**The volume per atom, effective hole mass and static permittivity of crystals of three elements**

For 9 crystals of three elements we tabulate the volume per atom, effective hole mass and static permittivity. These are computed results, obtained with PBE using Quantum ESPRESSO. The mean atomic mass is simply read off from the formula of each crystal, not obtained from the calculations.

| crystal | mean atomic mass (u) | volume per atom (Å³) | hole mass (mₑ) | static relative permittivity |
|---|---|---|---|---|
| TiZnO3 (R-3) | 32 | 10.7 | 1.470 | 28.3 |
| ScBO3 (R-3c) | 21 | 10.3 | 1.711 | 15.2 |
| Sr4Se3S (Pm-3m) | 77 | 30.3 | 0.452 | 12.5 |
| Ga2SeS (Pmn2_1) | 63 | 25.4 | 0.810 | 12.4 |
| GaAlP2 (R3m) | 40 | 20.8 | 0.259 | 11.6 |
| Al2AsP (P-4m2) | 40 | 22.2 | 0.280 | 11.0 |
| Mg3ZnO4 (Imm2) | 25 | 11.5 | 1.998 | 10.2 |
| MgZnTe2 (P-4m2) | 86 | 31.9 | 0.286 | 9.9 |
| CsNaCl2 (R-3m) | 57 | 32.4 | 1.417 | 7.6 |

For the static permittivity, the extremes are TiZnO3 (28.3) and CsNaCl2 (7.6), the former being the highest and the latter the lowest. As a general trend, a crystal with a larger volume per atom tends to have a lower static permittivity. One case running against this is Sr4Se3S, whose volume per atom (30.3 Å³) exceeds that of Mg3ZnO4 (11.5 Å³) while its static permittivity (12.5) is higher than that of Mg3ZnO4 (10.2).